The band gap and effective hole mass of 7 crystals of space group P3m1 were obtained from WC calculations performed with PySCF 2.15.1 and are collected in the table. The geometries used were obtained from a preceding relaxation with r2SCAN.

| crystal | band gap (eV) | hole mass (mₑ) |
|---|---|---|
| InBN2 | 0.9 | 0.38 |
| B2PN | 0.4 | 0.33 |
| Al3SbAs2 | 0.3 | 0.31 |
| Al2BAsP2 | 0.6 | 0.30 |
| GaAlP2 | 1.3 | 0.29 |
| Al2InAsP2 | 1.3 | 0.25 |
| GaAlSb2 | 0.3 | 0.08 |

The extremes of the effective hole mass are given by InBN2 with 0.38 mₑ at the upper end and by GaAlSb2 with 0.08 mₑ at the lower end. From the values obtained, no clear connection between the effective hole mass and the band gap is found. The mean effective hole mass is 0.34 mₑ for the 3 crystals that contain boron and 0.23 mₑ for those that do not.